The numbers below are calculated, not measured. They give density of states near the Fermi level and defect formation energy for 7 hydrogen interstitials, from PBEsol runs in VASP.

| crystal | crystal structure | defect | DOS within 0.4 eV of the Fermi level (states/eV per atom) | defect formation energy (eV) |
|---|---|---|---|---|
| Zr4Pd2O | Fd-3m | H interstitial, cell of 29 atoms | 0.94 | −0.47 |
| ScTi2Pt9 | P4/mmm | H interstitial, cell of 25 atoms | 0.36 | 0.54 |
| Ta4NbC5 | C2/m | H interstitial, cell of 31 atoms | 0.31 | 1.79 |
| Ti2CN | R-3m | H interstitial, cell of 29 atoms | 0.31 | 1.44 |
| NiB | Cmcm | H interstitial, cell of 25 atoms | 0.31 | 1.37 |
| TiSi2 | Cmcm | H interstitial, cell of 31 atoms | 0.30 | 1.02 |
| LaH2 | fluorite | H interstitial, cell of 49 atoms | 0.29 | −0.62 |

In this set, defect formation energy and density of states near the Fermi level look unrelated. Of all these crystals, the H interstitial in Ta4NbC5 has the highest defect formation energy and the H interstitial in LaH2 the lowest. The values are 1.79 eV and −0.62 eV.

The energies are for neutral defects, with atoms exchanged with the pure elements.